Below are 9 point defects in crystals that contain manganese with their maximum atomic spin moment and gap between filled and empty levels. All values are calculated, with PBE in CP2K 2026.2. The structures used here were relaxed beforehand with PBEsol.

```
crystal  crystal structure                                      defect  max. spin moment of an atom (μB)  gap between filled and empty levels (eV)
MnCdSe2               C2/m         Mn-on-Cd antisite, cell of 32 atoms                               4.6                                       0.4
MnS                   R-3m            S interstitial, cell of 29 atoms                               4.4                                       0.6
MnCdS2                 R3m                Cd vacancy, cell of 27 atoms                               4.6                                       0.0
Mn3O4             I4_1/amd                  Cd-doped, cell of 28 atoms                               4.5                                       0.5
NaMnO2                 P-1                Mn vacancy, cell of 23 atoms                               3.7                                       0.7
KMnF3     cubic perovskite                  Cu-doped, cell of 40 atoms                               4.8                                       0.0
Li2MnF4               Cmmm         Mn-on-Li antisite, cell of 28 atoms                               4.9                                       0.9
K6MnSe4             P6_3mc  Se vacancy (7-fold site), cell of 43 atoms                               4.8                                       0.0
MnZnTe2              P-4m2         Mn-on-Zn antisite, cell of 32 atoms                               4.7                                       1.1
```

Knowing the gap between filled and empty levels of a crystal in this table tells little about its maximum atomic spin moment.